# Computed density and mean nearest-neighbour distance for crystals of four elements

Using SevenNet-0+D3(BJ) in SevenNet 0.13.0, we calculated the density and mean nearest-neighbour distance of 10 crystals of four elements, and the results are collected in the table below. The mean atomic mass is given by the formula of each crystal, not by the calculations.

```
crystal     structure  density (g/cm³)  mean nearest-neighbour distance (Å)  mean atomic mass (u)
LaZnNO         P4/nmm             6.76                                 2.24                    59
GePbCO6            P2             5.01                                 1.59                    43
Ca2CdSnCl8       P4mm             3.07                                 2.70                    50
Na2HgGeO4        Pmm2             6.61                                 2.13                    48
AlGaSbAs         Pmm2             4.74                                 2.52                    73
ScNbPb2O6        Pmm2             7.66                                 2.06                    65
NaHSeO4        P2_1/c             3.04                                 1.57                    24
ZrPbBi2O6          R3             8.57                                 2.21                    81
Al4GaInN6          Pm             4.56                                 1.91                    31
ScTaSi2O8       I-4m2             5.41                                 1.71                    34
```

For mean nearest-neighbour distance, Ca2CdSnCl8 sits at the upper end of the table with 2.70 Å and NaHSeO4 at the lower end with 1.57 Å. A larger mean nearest-neighbour distance tends to go with a higher mean atomic mass in this table. One pair that breaks the pattern is Ca2CdSnCl8 and ZrPbBi2O6. Although Ca2CdSnCl8 has a larger mean nearest-neighbour distance (2.70 Å, compared with 2.21 Å for ZrPbBi2O6), its mean atomic mass is lower (50 u, compared with 81 u).